Distance to the site's neighbours and change in volume per atom: calculated values for point defects in crystals that contain aluminium

For 13 point defects in crystals that contain aluminium, the distance to the site's neighbours and change in volume per atom were calculated with PET-MAD-S 1.6+D3(BJ) in UPET 0.3.1. The results are listed in the table below.

| crystal | crystal structure | defect | mean distance to neighbours (Å) | change in volume (%) |
|---|---|---|---|---|
| AlGa5AsP5 | Pm | 20% Pb | 2.6285 | 6.9 |
| AlAgS2 | P3m1 | 12.5% Te | 2.6235 | 6.0 |
| Al2In2AsN3 | Pm | 16.7% O | 1.8213 | 1.5 |
| ScAl3C3 | P6_3/mmc | Sn-doped, cell of 56 atoms | 2.1565 | 1.2 |
| Al3Ga4P3N4 | Cm | 25% C | 1.9619 | 1.1 |
| Al3GaSb3As | R3m | Hg-doped, cell of 32 atoms | 2.7349 | 1.0 |
| YSc4AlN6 | C2 | 4.17% C | 2.2356 | 0.5 |
| AlGa4As2P3 | Imm2 | 12.5% Ge | 2.3827 | 0.3 |
| Al2GaP3 | P3m1 | Zn-doped, cell of 24 atoms | 2.3426 | 0.0 |
| Al3Ga2SbAs4 | R3m | Zn-doped, cell of 30 atoms | 2.5001 | -0.5 |
| AlIn2SbAs2 | P3m1 | 12.5% Cd | 2.6369 | -0.5 |
| Y3Al2GaIn2N8 | Cm | Ca-doped, cell of 32 atoms | 2.3689 | -0.6 |
| Sc3AlN4 | R-3m | Ti-doped, cell of 32 atoms | 2.1304 | -0.9 |

Sorted by change in volume per atom, the crystals show no systematic order in distance to the site's neighbours. Of the crystals listed, AlGa5AsP5 with 20% Pb has the largest change in volume per atom, 6.9 %, and Ti-doped Sc3AlN4 has the smallest, -0.9 %.